## Comparing ionisation energy, band gap, effective electron mass and electron affinity across sheets that contain tin

For 6 sheets that contain tin, we compute the ionisation energy, band gap, effective electron mass and electron affinity with LDA, using VASP, and collect the results in the table below.

```
crystal              form  ionisation energy (eV)  band gap (eV)  electron mass (mₑ)  electron affinity (eV)
SnO2         single layer                     8.7           2.82               0.346                   5.851
ZrSnO4       single layer                     8.3           2.68               0.359                   5.588
SnSe2            4 layers                     6.0           0.43               0.336                   5.526
PtSnSe4      single layer                     5.6           0.73               0.440                   4.856
MnSnP2Se4S2  single layer                     5.0           0.45               1.201                   4.561
MnSnP2Se6    single layer                     4.9           0.43               1.069                   4.513
```

At 1.201 mₑ, the effective electron mass of MnSnP2Se4S2 is the largest effective electron mass in the table. The smallest effective electron mass belongs to SnSe2, with 0.336 mₑ. The ionisation energy and the effective electron mass mostly move in opposite directions: a higher ionisation energy usually comes with a smaller effective electron mass. Compared with SnSe2, SnO2 goes against the trend. It has a higher ionisation energy, 8.7 eV instead of 6.0 eV, and still its effective electron mass of 0.346 mₑ is larger than the 0.336 mₑ of SnSe2.